For 7 crystals of space group P-43m that contain nitrogen, the formation energy, band gap and density were calculated with PBEsol, using VASP 6.6.1, and the results are collected in the following table. As is usual for PBEsol, the calculated band gaps are expected to be smaller than measured values.

```
crystal,formation energy (eV/atom),band gap (eV),density (g/cm³)
Co4OsN4,0.241,0.00,8.983
Ni4N,0.152,0.00,8.014
In4AsN3,0.110,0.00,6.569
GaSb3N4,0.597,0.00,6.225
Y4ZnN4O,-1.241,0.33,5.668
Mg4HfN4,-0.845,2.35,4.726
Ti3AlN4,-1.421,0.00,4.079
```

The highest formation energy is found for GaSb3N4 and the lowest for Ti3AlN4. In general, a higher formation energy goes together with a higher density. Compare GaSb3N4 with Ni4N. The formation energy is higher for GaSb3N4 (0.597 eV/atom, against 0.152 eV/atom), while the density of GaSb3N4 is lower (6.225 g/cm³, against 8.014 g/cm³).